Calculated volumes per atom are tabulated for 16 crystals that contain tin. Calculations were done with PBEsol in VASP 6.6.1. The mean atomic mass is not a calculated result. It follows from the formula.

| crystal | structure | mean atomic mass (u) | volume per atom (Å³) |
|---|---|---|---|
| CuSn3 | P6_3/mmc | 105 | 23.65 |
| Sn3C | P-4m2 | 92 | 23.67 |
| SnH2 | I4/mmm | 40 | 12.13 |
| GeSnSeS | Amm2 | 76 | 23.00 |
| Cu5AgSn2 | Pm | 83 | 14.65 |
| HgSnTeSe | Pm | 131 | 27.07 |
| MgMn6Ge5Sn | P-6m2 | 64 | 14.19 |
| MgCdSnO3 | P3m1 | 51 | 15.30 |
| Sn9Pb | C2 | 128 | 27.34 |
| CoCu2Sn | Pmmn | 76 | 13.13 |
| Ge2SnPbSe4 | P4/mmm | 98 | 24.75 |
| Ge2SnS3 | P-3m1 | 60 | 20.51 |
| InSn4Sb3Se10 | Pm | 97 | 27.15 |
| InAg2Sn | P3m1 | 112 | 21.00 |
| GeSnPb3C3 | R3m | 106 | 20.59 |
| Cu2Ag7Sn3 | P3m1 | 103 | 17.99 |

Where the volume per atom is larger, the mean atomic mass is usually higher as well. The trend is not followed by InSn4Sb3Se10 and InAg2Sn. The volume per atom of InSn4Sb3Se10 is larger (27.15 Å³, against 21.00 Å³ for InAg2Sn), while the mean atomic mass of InSn4Sb3Se10, at 97 u, is lower than the 112 u of InAg2Sn. The 4 crystals that contain selenium have a mean volume per atom of 25.49 Å³, the others a mean of 18.68 Å³. Of all entries, Sn9Pb has the largest volume per atom (27.34 Å³) and SnH2 the smallest (12.13 Å³). For Ge2SnS3 and GeSnPb3C3, the volume per atom is nearly identical (20.51 Å³, 20.59 Å³), while the mean atomic mass is clearly different (60 u, 106 u).

Calculations like these leave open whether all of the crystals can be made. Some of them are only known on paper.